Calculated effective electron mass, effective hole mass and formation energy of crystals of three elements

Listed here are 17 crystals of three elements together with their effective electron mass, effective hole mass and formation energy, as calculated in VASP 6.6.1 at the LDA level. The mean atomic mass is not a calculated result but follows directly from the formula.

| crystal | structure | electron mass (mₑ) | hole mass (mₑ) | formation energy (eV/atom) | mean atomic mass (u) |
|---|---|---|---|---|---|
| ZnCd3Se4 | Cm | 0.05 | 0.15 | -0.5576 | 89.8 |
| GaAlSb2 | Ima2 | 0.04 | 0.09 | -0.1247 | 85.1 |
| GaAl3As4 | R3m | 0.09 | 0.18 | -0.4271 | 56.3 |
| WSnO5 | Pmn2_1 | 0.58 | 2.31 | -2.1269 | 54.6 |
| Ga7InP8 | P3m1 | 0.18 | 0.34 | -0.3671 | 53.2 |
| GdAlO3 | P3m1 | 0.35 | 1.62 | -3.3247 | 46.4 |
| InAsO4 | Cmcm | 0.28 | 1.61 | -1.7103 | 42.3 |
| Al2SeS | R3m | 0.43 | 0.46 | -0.8090 | 41.2 |
| Sc2InN3 | C2/m | 0.41 | 0.52 | -1.5213 | 41.1 |
| MnZn6O8 | Fm-3m | 2.29 | 0.90 | -1.6857 | 38.3 |
| ZrGeO4 | R-3m | 0.93 | 0.97 | -2.6041 | 38.0 |
| Sc2CS | R3m | 1.64 | 1.05 | -0.8876 | 33.5 |
| AlGaO3 | C2/m | 0.34 | 4.03 | -2.8604 | 28.9 |
| KNa5S6 | Amm2 | 0.34 | 1.03 | -0.9367 | 28.9 |
| MoSO6 | P42_12 | 0.87 | 0.44 | -1.4558 | 28.0 |
| TiSi7C8 | P3m1 | 1.16 | 0.84 | -0.2109 | 21.3 |
| Li8SnO6 | P6_3cm | 0.61 | 1.95 | -2.1108 | 18.0 |

In terms of effective electron mass, MnZn6O8 comes top with 2.29 mₑ and GaAlSb2 bottom with 0.04 mₑ. The effective electron mass and the mean atomic mass tend to move in opposite directions across the table.

Compare MnZn6O8 and Li8SnO6: the mean atomic mass is higher for MnZn6O8 (38.3 u as opposed to 18.0 u), yet the effective electron mass of MnZn6O8 is larger, at 2.29 mₑ against 0.61 mₑ. Comparing WSnO5 with AlGaO3 gives a further exception. Although the mean atomic mass is higher for WSnO5 (54.6 u) than for AlGaO3 (28.9 u), the effective electron mass of WSnO5 (0.58 mₑ) is larger than that of AlGaO3 (0.34 mₑ). Splitting the table, the 4 crystals that contain gallium give a mean effective electron mass of 0.16 mₑ, while the others give 0.76 mₑ.